**Calculated density of states near the Fermi level, Fermi velocity and volume per atom for crystals that contain zinc**

Each row gives one of 10 crystals that contain zinc, with the density of states near the Fermi level, Fermi velocity and volume per atom calculated with AM05 in SIESTA.

```
crystal   structure  DOS within 0.2 eV of the Fermi level (states/eV per atom)  mean Fermi velocity (×10⁵ m/s)  volume per atom (Å³)
LaZn      CsCl type                                                      0.966                             4.5                25.106
TiZn        WC type                                                      0.587                             3.6                14.970
TiZn2Pd     Heusler                                                      0.492                             3.2                13.828
VZn3     Cu3Au type                                                      0.448                             3.9                13.116
ZnTe      rock salt                                                      0.445                             6.4                22.420
LiZn           R-3m                                                      0.320                             9.8                13.712
Zn3Sn        I4/mmm                                                      0.311                            14.9                16.753
ZnCu2Ge     Heusler                                                      0.307                             8.7                13.239
Zn3Ge        I4/mmm                                                      0.289                            13.7                14.973
ZnAu      CsCl type                                                      0.227                            14.8                15.314
```

- The Fermi velocity mostly falls as the density of states near the Fermi level rises across the table.
- LaZn runs against this: its density of states near the Fermi level is higher than that of TiZn2Pd (0.966 states/eV per atom against 0.492 states/eV per atom), yet its Fermi velocity is higher (4.5 ×10⁵ m/s against 3.2 ×10⁵ m/s).
- The highest density of states near the Fermi level is found for LaZn and the lowest for ZnAu, with 0.966 states/eV per atom and 0.227 states/eV per atom.
- With almost equal density of states near the Fermi level, 0.311 states/eV per atom for Zn3Sn and 0.307 states/eV per atom for ZnCu2Ge, the two differ clearly in Fermi velocity: 14.9 ×10⁵ m/s against 8.7 ×10⁵ m/s.